Calculations with PET-MAD-S 1.6 in UPET 0.3.1 gave the substitution energy, distance to the site's neighbours and change in volume per atom of 8 titanium-doped crystals, which are collected in the table below.

| crystal | crystal structure | defect | substitution energy (eV) | mean distance to neighbours (Å) | change in volume (%) |
|---|---|---|---|---|---|
| Zr5Te4 | I4/m | Ti-doped, cell of 27 atoms | 0.496 | 2.9449 | −0.939 |
| ScAl | CsCl type | Ti-doped, cell of 32 atoms | 0.598 | 2.8353 | −1.143 |
| Sc5Si3 | P6_3/mcm | Ti-doped, cell of 48 atoms | 0.323 | 2.7799 | −0.886 |
| VIr3 | Cu3Au type | Ti-doped, cell of 32 atoms | −1.193 | 2.7226 | 0.410 |
| TaC | rock salt | Ti-doped, cell of 54 atoms | −0.982 | 2.2083 | −0.296 |
| WMo3N4 | P-3m1 | Ti-doped, cell of 32 atoms | −3.388 | 2.2046 | −0.233 |
| Zr5Al2C3 | R-3m | Ti-doped, cell of 30 atoms | 0.150 | 2.1883 | −1.461 |
| In2Ag3BiO6 | C2/m | Ti-doped, cell of 36 atoms | −4.077 | 1.9971 | −1.420 |

On the whole, where the substitution energy was higher, the distance to the site's neighbours was larger too. Compared with Ti-doped VIr3, Ti-doped Zr5Al2C3 had a higher substitution energy, 0.150 eV against −1.193 eV, and yet a smaller distance to the site's neighbours, 2.1883 Å against 2.7226 Å, contrary to the tendency.